Computed density of states near the Fermi level, distance to the site's neighbours and change in volume per atom of point defects in crystals that contain fluorine

The following table holds the density of states near the Fermi level, distance to the site's neighbours and change in volume per atom of 7 point defects in crystals that contain fluorine. All values come from calculations with PBEsol in Quantum ESPRESSO 7.5.

| crystal | crystal structure | defect | DOS within 0.4 eV of the Fermi level (states/eV per atom) | mean distance to neighbours (Å) | change in volume (%) |
|---|---|---|---|---|---|
| KCuF3 | cubic perovskite | 25% Au | 0.30 | 2.188 | 8.288 |
| RbWN2F | P4/mmm | 25% C | 0.31 | 2.079 | 2.498 |
| KNb4O5F | P4/mmm | B-doped, cell of 33 atoms | 0.34 | 2.119 | 0.988 |
| RbAgF3 | I4/mcm | Cs-doped, cell of 30 atoms | 0.26 | 3.114 | 0.716 |
| CsAgF3 | I4/mcm | 16.7% O | 0.61 | 1.992 | -0.032 |
| NbSF2 | P4/mmm | 25% Ta | 0.46 | 1.995 | -0.087 |
| Ag2F | CdI2 type | 11.1% C | 0.24 | 2.270 | -0.165 |

In this table the distance to the site's neighbours and the change in volume per atom show no clear relation. The 3 crystals that contain silver have a mean change in volume per atom of 0.173 %, and the others have one of 2.922 %. KCuF3 with 25% Au has the largest change in volume per atom in the table (8.288 %), and Ag2F with 11.1% C has the smallest change in volume per atom (-0.165 %).